Calculated minimum direct gap and Poisson's ratio of crystals with the zinc-blende structure

This table collects calculated minimum direct gap and Poisson's ratio for 6 crystals with the zinc-blende structure. The calculations were carried out in VASP with r2SCAN+rVV10.

| crystal | minimum direct gap (eV) | Poisson's ratio |
|---|---|---|
| InP | 1.1 | 0.294 |
| BP | 3.6 | 0.120 |
| SnC | 1.0 | 0.228 |
| BAs | 3.4 | 0.139 |
| SiC | 5.0 | 0.157 |
| BN | 9.5 | 0.118 |

Broadly speaking, the minimum direct gap falls as the Poisson's ratio rises, though there are some exceptions. One exception concerns InP and SnC. The Poisson's ratio is higher for InP (0.294) than for SnC (0.228), while the minimum direct gap of InP, at 1.1 eV, is larger than that of SnC, at 1.0 eV. Of the crystals in the table, BN has the largest minimum direct gap (9.5 eV) and SnC has the smallest minimum direct gap (1.0 eV). Although the Poisson's ratio of BP (0.120) is very close to that of BN (0.118), the minimum direct gap is quite different: 3.6 eV against 9.5 eV. The 3 crystals that contain boron have a mean minimum direct gap of 5.5 eV, whereas the others have a mean of 2.4 eV.